The table lists the formation energy and maximum atomic spin moment of 13 crystals of space group P4/mmm that contain palladium, which we calculate with PBEsol in GPAW 26.7.0.

```
crystal	formation energy (eV/atom)	max. spin moment of an atom (μB)
Co5Pd	0.06	1.734
Fe5Co2Ni2Pd	0.05	2.807
Mn5Co4Pd	0.04	3.279
CoNi6Pd	0.02	1.795
Fe3Co2Pd	-0.01	2.788
Fe5Co3Pd2	-0.01	2.968
Fe4Co3Pd	-0.01	2.817
Fe2CoNi4Pd	-0.04	2.825
MnCoPd6	-0.05	3.718
Fe5Co2PdPt2	-0.08	2.845
MnFePd6	-0.14	3.700
FePdPt2	-0.15	3.160
FePd6Sb	-0.24	3.296
```

The formation energy ranges from -0.24 eV/atom for FePd6Sb to 0.06 eV/atom for Co5Pd. The formation energy tends to fall as the maximum atomic spin moment rises: where the maximum atomic spin moment is larger, the formation energy is mostly lower. Mn5Co4Pd and Fe2CoNi4Pd go against this tendency. The maximum atomic spin moment of Mn5Co4Pd is larger (3.279 μB against 2.825 μB), yet its formation energy is higher (0.04 eV/atom against -0.04 eV/atom). The maximum atomic spin moment of Mn5Co4Pd is 3.279 μB and that of FePd6Sb is 3.296 μB, almost the same, yet the formation energy differs clearly, 0.04 eV/atom against -0.24 eV/atom. For the remaining crystals the mean formation energy is -0.18 eV/atom, while for the 10 that contain cobalt it is 0.00 eV/atom.